Crystals of space group P-43m: band gap and formation energy

For 15 crystals of space group P-43m, the band gap and formation energy listed here were obtained from calculations with rev-vdW-DF2, carried out in CP2K 2026.2.

```
crystal      band gap (eV)  formation energy (eV/atom)
Mg3HgSe4             1.159                      −0.927
Mg3PbSe4             1.145                      −0.936
Ta3SiGe4             0.000                       0.918
LiAuSb               0.000                      −0.150
Ti3SiGe4             0.000                       0.436
Ti4Pd3PtGe4          0.681                      −0.652
MgZn3Se4             1.278                      −0.812
Mg3CdSe4             1.701                      −1.045
SiGe4Sn3             0.000                       0.074
Al4Sb3N              0.000                      −0.215
Mg3Cd3As4            0.000                      −0.122
Ga3InSb4             0.000                      −0.098
In4Sb3N              0.000                       0.121
Ti4PdPt3Ge4          0.909                      −0.781
Al3BN4               3.426                      −1.341
```

The highest formation energy in the table belongs to Ta3SiGe4 (0.918 eV/atom). The lowest is that of Al3BN4 (−1.341 eV/atom). As a rule, the band gap and the formation energy move in opposite directions in this table, although individual crystals may depart from this. Compare MgZn3Se4 and Mg3PbSe4: the band gap is larger for MgZn3Se4 (1.278 eV against 1.145 eV), whereas the formation energy of MgZn3Se4 is higher (−0.812 eV/atom against −0.936 eV/atom). This does not follow the tendency. A mean formation energy of 0.476 eV/atom is found for the 3 crystals that contain silicon, and one of −0.580 eV/atom for all other crystals in the table.